### Summary of maximum shift of a host atom and defect formation energy across point defects in crystals that contain gold

The table lists maximum shift of a host atom and defect formation energy for 8 point defects in crystals that contain gold, calculated with PBEsol in VASP.

| crystal | crystal structure | defect | max. shift of a host atom (Å) | defect formation energy (eV) |
|---|---|---|---|---|
| Au | fcc | Au interstitial, cell of 28 atoms | 0.4 | 6.1 |
| CsAuCl3 | I4/mmm | Cs vacancy, cell of 29 atoms | 0.1 | 4.7 |
| InAuO2 | R-3m | Au interstitial, cell of 29 atoms | 1.2 | 2.4 |
| BeAu | P2_13 | Be vacancy, cell of 31 atoms | 0.0 | 0.9 |
| Li2AgAuO2 | Fmmm | Au vacancy, cell of 35 atoms | 0.2 | 0.9 |
| Ti3Au | Pm-3n | Ti-on-Au antisite, cell of 32 atoms | 0.0 | 0.6 |
| InNi2AuBi | P3m1 | Ni vacancy (next to 3 Au, 2 Bi, 3 In and 3 Ni), cell of 29 atoms | 0.1 | 0.0 |
| InAgAu | half-Heusler | Au-on-Ag antisite, cell of 24 atoms | 0.0 | -0.1 |

The defect formation energy is highest for the Au interstitial in Au and lowest for the Au-on-Ag antisite in InAgAu, at 6.1 eV and -0.1 eV. The defect formation energy and the maximum shift of a host atom tend to rise together, with some exceptions. The Be vacancy in BeAu and the Ni vacancy in InNi2AuBi run against this: the Be vacancy in BeAu has the higher defect formation energy (0.9 eV against 0.0 eV), yet its maximum shift of a host atom is smaller, 0.0 Å against 0.1 Å. The defect energies assume neutral defects and atoms exchanged with the pure elements.